Using the unnamed code, I obtained the change in volume per atom, distance to the site's neighbours and density of states near the Fermi level of 9 point defects in crystals that contain tin at the HSE06 level. These calculated values are listed in the table.

\begin{tabular}{lrrrrr}
\hline
crystal & crystal structure & defect & change in volume (\%) & mean distance to neighbours (Å) & DOS within 0.4 eV of the Fermi level (states/eV per atom) \\
\hline
Pt2Sn3 & P6\_3/mmc & 16.7\% Ga & -3.28 & 2.966 & 0.25 \\
AuSn & NiAs type & 6.25\% Si & -1.51 & 2.670 & 0.27 \\
RhSn2 & I4/mcm & Ga-doped, cell of 24 atoms & -1.14 & 3.178 & 0.29 \\
V3Sn & Pm-3n & 4.17\% Mo & 0.44 & 2.865 & 0.83 \\
Au5Sn & R32 & Hf-doped, cell of 24 atoms & 0.85 & 2.957 & 0.28 \\
GeSn2Te4 & P-1 & Bi-doped, cell of 35 atoms & 0.89 & 3.124 & 0.31 \\
CuSn2Sb3 & Cc & Bi-doped, cell of 36 atoms & 0.93 & 2.987 & 0.12 \\
Sn5Se7 & C2/m & 6.67\% Bi & 0.94 & 2.746 & 0.21 \\
CuPd2Sn & P4/mmm & 25\% Pb & 1.43 & 2.843 & 0.31 \\
\hline
\end{tabular}

Knowing the distance to the site's neighbours of a crystal here gives no clear indication of its change in volume per atom. I find the largest change in volume per atom for CuPd2Sn with 25% Pb (1.43 %) and the smallest change in volume per atom for Pt2Sn3 with 16.7% Ga (−3.28 %).